Let me start with what is in the table: 8 point defects in crystals that contain tellurium and their change in volume per atom, maximum gap near the Fermi level and distance to the site's neighbours, each value from an unnamed-code calculation with PBE+D3(BJ).

```
crystal      crystal structure                                                                defect  change in volume (%)  max. gap near the Fermi level (eV)  mean distance to neighbours (Å)
Mo2Te3Se                  P3m1                                            Br-doped, cell of 24 atoms                 0.255                               0.460                             2.63
Sb4Te3Se3                   Pm                                            Ge-doped, cell of 40 atoms                -1.032                               0.358                             2.92
Mo2TeSe3                  P3m1  Sb-doped, −1.5% biaxial strain in the (0001) plane, cell of 54 atoms                -0.306                               0.463                             2.73
BiSbTeSe2                  R3m                                            As-doped, cell of 35 atoms                -1.445                               0.233                             2.74
Ga4Te3Se                  P3m1                                             S-doped, cell of 32 atoms                -0.682                               0.289                             2.44
La4Te3S3                   R3m                                             I-doped, cell of 30 atoms                -0.580                               0.902                             3.22
Mo4Te3Se2S3                 Cm                                                               12.5% P                -1.359                               0.418                             2.45
In4TeSe2S                 P3m1                                            Br-doped, cell of 32 atoms                 1.350                               0.209                             2.86
```

There is no obvious connection in this table between the maximum gap near the Fermi level of a crystal and its change in volume per atom.